**Table: mean nearest-neighbour distance, density and lattice parameter c for crystals of space group P-3m1 that contain fluorine**

I calculated the mean nearest-neighbour distance, density and lattice parameter c of 9 crystals of space group P-3m1 that contain fluorine with PET-OMat-S in UPET 0.3.1. The results are in the table. The mean atomic mass column comes from the formula, not from the calculations.

| crystal | mean nearest-neighbour distance (Å) | density (g/cm³) | mean atomic mass (u) | c (Å) |
|---|---|---|---|---|
| Rb2ZrF6 | 2.240 | 3.74 | 41.79 | 4.95 |
| Rb2SnF6 | 2.228 | 4.08 | 44.85 | 4.96 |
| Rb2HfF6 | 2.227 | 4.65 | 51.49 | 4.95 |
| Rb2PtF6 | 2.214 | 5.03 | 53.33 | 4.94 |
| LuF3 | 2.204 | 6.97 | 57.99 | 4.26 |
| Rb2TiF6 | 2.152 | 3.56 | 36.98 | 4.95 |
| Na2VF6 | 2.001 | 2.99 | 23.43 | 4.49 |
| Ga2FeF9 | 1.917 | 3.54 | 30.52 | 6.68 |
| Al2FeF9 | 1.833 | 2.99 | 23.40 | 6.48 |

In most cases, the crystal with the higher mean atomic mass also has the higher density. With one element replaced by the next down its group, the density rises throughout: Rb2TiF6 3.56 g/cm³, Rb2ZrF6 3.74 g/cm³, Rb2HfF6 4.65 g/cm³.